We start from a table of 15 crystals that contain sulfur. The columns give the band gaps, which were obtained from rSCAN calculations run in VASP 6.6.1. All crystal structures were first relaxed with r2SCAN, and the calculations were then done on those structures. One column is different: the mean atomic mass is simply taken from the formula of each crystal.

```
crystal	structure	band gap (eV)	mean atomic mass (u)
TaNbS5	P2/m	0.0	62.0
ZrSnS4	I-4	1.8	56.4
Hf2TiNbS8	Cmm2	0.0	62.9
WPb3S6	Fm-3m	0.0	99.8
CdSn4Te3S2	I4mm	0.0	103.4
CuPS	Pnma	0.0	42.2
CuCSN	P6_3mc	2.2	30.4
Cd5HgSeS5	P31m	1.2	83.5
MgCd2Hg3S6	P3m1	0.6	86.9
Na3CaYS4	P-43m	3.4	36.2
TiSnS4	I-4	1.3	49.1
Mg5Se2S3	Cm	3.5	37.6
TiPbS3	P4mm	0.4	70.2
SrAgSF	P4/nmm	1.7	61.6
Ba3As2S8	P-3m1	1.5	62.9
```

As a rule, a larger band gap tends to come with a lower mean atomic mass in this table, though not in every case. An exception appears with Ba3As2S8 and CuPS. Although Ba3As2S8 has the larger band gap (1.5 eV against 0.0 eV), its mean atomic mass of 62.9 u is higher than the 42.2 u of CuPS.